**Maximum zone-centre phonon frequency without LO shift, minimum optical phonon frequency and formation energy calculated for crystals of three elements**

For 8 crystals of three elements, the maximum zone-centre phonon frequency without LO shift, minimum optical phonon frequency and formation energy were obtained from PBEsol calculations in VASP 6.6.1 and are collected in the following table.

```
crystal          structure  max. phonon at Γ, no LO shift (cm⁻¹)  min. optical phonon at Γ (cm⁻¹)  formation energy (eV/atom)
Al2CuAg              P-3m1                                275.94                           119.34                        0.01
MgSn2S3               Immm                                245.71                            43.60                       −0.74
Ga3Sb2As              Imm2                                251.23                            48.95                       −0.16
Al2CdS4             spinel                                432.00                            96.40                       −1.00
NiCu2Pt             I4/mmm                                252.93                           144.29                       −0.06
LaGaGe              I4_1md                                259.59                           −37.97                       −0.79
CaZrO3    cubic perovskite                                611.71                          −177.01                       −3.23
SrGeSn               P-6m2                                180.74                            29.43                       −0.46
```

Among the crystals considered, Al2CuAg has the highest formation energy, at 0.01 eV/atom, while the lowest formation energy, −3.23 eV/atom, is obtained for CaZrO3. A tendency for the minimum optical phonon frequency to be higher in crystals whose formation energy is higher can be seen in the table. This tendency does not hold for SrGeSn and Al2CdS4. Although SrGeSn has the higher formation energy of the two (−0.46 eV/atom against −1.00 eV/atom), its minimum optical phonon frequency, 29.43 cm⁻¹, is lower than that of Al2CdS4, 96.40 cm⁻¹.

In the table, negative frequencies denote imaginary modes, and any such mode shows that the structure is unstable in the form considered.